This page gathers band gaps for 8 crystals that contain titanium. None of these numbers are measured. They come from RPBE calculations run in ABINIT 10.8.3. Structure relaxation was done beforehand, using PBEsol. Unlike the other columns, the mean atomic mass is taken from the formula and not from the calculations.

```
crystal             band gap (eV)  mean atomic mass (u)
TiO2 (P4_2/mnm)              1.94                 26.62
TiNbO4 (I-4m2)               0.00                 34.13
Ti3VSi4 (Pmmm)               0.00                 38.36
BaTiO3 (P4mm)                1.87                 46.64
Sr2HfTiO6 (P4/mcc)           2.79                 49.76
Sr2HfTiO6 (Amm2)             2.74                 49.76
BaTi2PbO6 (Amm2)             2.33                 53.63
Cs4HfTiCl12 (R-3m)           2.45                 65.74
```

Averaged over the 3 crystals that contain hafnium, the band gap is 2.66 eV, compared with 1.23 eV for the rest. If you compare pairs of crystals, the one with the larger band gap mostly also has the higher mean atomic mass. An example that breaks the pattern: TiO2 (band gap 1.94 eV, mean atomic mass 26.62 u) and Ti3VSi4 (band gap 0.00 eV, mean atomic mass 38.36 u). Although the band gap of TiO2 is larger, its mean atomic mass is lower. Measured band gaps are usually larger than those calculated with RPBE.